Calculated formation energy, volume per atom and density for crystals that contain tungsten

The following table covers 18 crystals that contain tungsten and gives their formation energy, volume per atom and density as calculated with r2SCAN in the unnamed plane-wave code.

```
crystal                   formation energy (eV/atom)  volume per atom (Å³)  density (g/cm³)
W3Mo5N8 (C2/m)                                 -0.41                  10.0            11.84
TiW2CN2 (Cm)                                   -0.85                  10.0            12.57
Ir3WO8 (Immm)                                  -1.26                  10.9            11.32
WMoO4 (Pc)                                     -2.12                  11.0             8.63
VWO4 (P2_1/m)                                  -2.26                  11.3             7.34
CdWN2 (P6_3/mmc)                               -0.18                  11.3            11.89
MnWO4 (P2/c)                                   -2.31                  11.4             7.33
NbWO4 (P-42_1m)                                -2.41                  11.5             8.21
AgWO3 (cubic perovskite)                       -1.60                  11.8             9.54
WTeO6 (R-3)                                    -1.60                  12.2             6.95
Cu2W (P6/mmm)                                   0.40                  12.9            13.39
Hf2WMoO10 (Cm)                                 -2.74                  13.5             6.99
WMo (Cmmm)                                      0.00                  15.8            14.72
TiNbAl5W (P4/mmm)                              -0.27                  15.8             6.05
IrW7 (Pm-3)                                     0.03                  15.8            19.44
W3Mo (P2/m)                                     0.00                  15.8            16.96
TaW3 (Cmmm)                                    -0.06                  16.3            18.62
Al2W2S7O (Imm2)                                -0.90                  18.6             4.92
```

In general, where the density is higher, the formation energy is higher too. Compare WMoO4 and TiNbAl5W. The density of WMoO4 is higher, 8.63 g/cm³ against 6.05 g/cm³, yet its formation energy of -2.12 eV/atom is lower than the -0.27 eV/atom of TiNbAl5W. Al2W2S7O and NbWO4 form another counterexample. NbWO4 carries the higher density of the two, 8.21 g/cm³ to 4.92 g/cm³, yet NbWO4 ends up with a lower formation energy, -2.41 eV/atom versus -0.90 eV/atom. Crystals that contain oxygen, 9 in all, average 7.91 g/cm³ in density, against 13.94 g/cm³ for the remainder.